Crystals that contain lead: density of states near the Fermi level and maximum atomic spin moment

11 crystals that contain lead. Columns: density of states near the Fermi level and maximum atomic spin moment. Values calculated with PBEsol, run in Quantum ESPRESSO. Note on mean atomic mass: derived from the formula only.

```
crystal,DOS within 0.2 eV of the Fermi level (states/eV per atom),mean atomic mass (u),max. spin moment of an atom (μB)
FePb (P2_13),1.2,132,2.482
SrMnPbBi (I4/mmm),0.9,140,3.777
CrSiPb (C2),0.7,96,2.046
RuPbO3 (cubic perovskite),0.6,71,0.673
RuPbO3 (I4/mcm),0.6,71,0.704
Fe3RuPb4 (R3),0.6,137,2.513
ZnRePb2O6 (Fm-3m),0.4,76,0.003
MgFePb2O4 (Pmmm),0.3,70,2.478
VPbH8 (Amm2),0.3,27,1.947
FePbO3 (cubic perovskite),0.3,62,2.653
Ba2FePbO6 (Fm-3m),0.1,63,2.597
```

No clear relation between mean atomic mass and maximum atomic spin moment in this table. 6 crystals contain oxygen. Their mean maximum atomic spin moment is 1.518 μB, against 2.553 μB for the rest.